This table gives lattice parameter a and band gap for 10 crystals of space group F-43m that contain iridium. The values are not measured. They were calculated with r2SCAN, using VASP. The mean atomic mass in the table is not a result of the calculations. It follows directly from the chemical formula.

\begin{tabular}{lrrr}
\hline
crystal & a (Å) & band gap (eV) & mean atomic mass (u) \\
\hline
TiAlIr4 & 7.2411 & 0.0 & 141 \\
HfTlIrRu & 6.4848 & 0.0 & 169 \\
HfInIrRu & 6.4315 & 0.0 & 147 \\
MgZrAlIr & 6.4198 & 1.2 & 84 \\
TaAlAgIr & 6.3309 & 0.2 & 127 \\
HfAlIrRu & 6.2419 & 0.2 & 125 \\
ZrMnIrGe & 6.1967 & 0.8 & 103 \\
HfMnIrGe & 6.1554 & 0.5 & 125 \\
TiZnGaIr & 6.1290 & 0.4 & 94 \\
TiMnIrGe & 5.9750 & 0.5 & 92 \\
\hline
\end{tabular}

As a rule of thumb for this table, the higher the mean atomic mass, the smaller the band gap. Not every pair of crystals follows it. Compare ZrMnIrGe and TiMnIrGe. ZrMnIrGe has the higher mean atomic mass, 103 u against 92 u. Its band gap, however, is larger: 0.8 eV against 0.5 eV.